### Calculated volume per atom, formation energy and Fermi velocity of crystals that contain strontium

For 7 crystals that contain strontium, the table shows volume per atom, formation energy and Fermi velocity. These are results of PBEsol calculations run in GPAW.

```json
[
  {"crystal": "SrZrPI", "structure": "R3m", "volume per atom (Å³)": 26.312, "formation energy (eV/atom)": -1.162, "mean Fermi velocity (×10⁵ m/s)": 1.9},
  {"crystal": "SrPI", "structure": "I4mm", "volume per atom (Å³)": 33.015, "formation energy (eV/atom)": -0.772, "mean Fermi velocity (×10⁵ m/s)": 2.5},
  {"crystal": "SrSi2", "structure": "P6/mmm", "volume per atom (Å³)": 22.241, "formation energy (eV/atom)": -0.373, "mean Fermi velocity (×10⁵ m/s)": 6.2},
  {"crystal": "SrGaAg2", "structure": "R-3m", "volume per atom (Å³)": 23.730, "formation energy (eV/atom)": -0.271, "mean Fermi velocity (×10⁵ m/s)": 7.1},
  {"crystal": "SrLi2Ga", "structure": "R-3m", "volume per atom (Å³)": 23.890, "formation energy (eV/atom)": -0.174, "mean Fermi velocity (×10⁵ m/s)": 4.1},
  {"crystal": "BaSr3", "structure": "Fm-3m", "volume per atom (Å³)": 52.899, "formation energy (eV/atom)": 0.005, "mean Fermi velocity (×10⁵ m/s)": 2.3},
  {"crystal": "SrLa", "structure": "Cmmm", "volume per atom (Å³)": 41.453, "formation energy (eV/atom)": 0.191, "mean Fermi velocity (×10⁵ m/s)": 2.4}
]
```

A larger volume per atom tends to go with a lower Fermi velocity, though not in every case. One exception: SrLa has a larger volume per atom than SrZrPI, 41.453 Å³ against 26.312 Å³, but a higher Fermi velocity, 2.4 ×10⁵ m/s against 1.9 ×10⁵ m/s.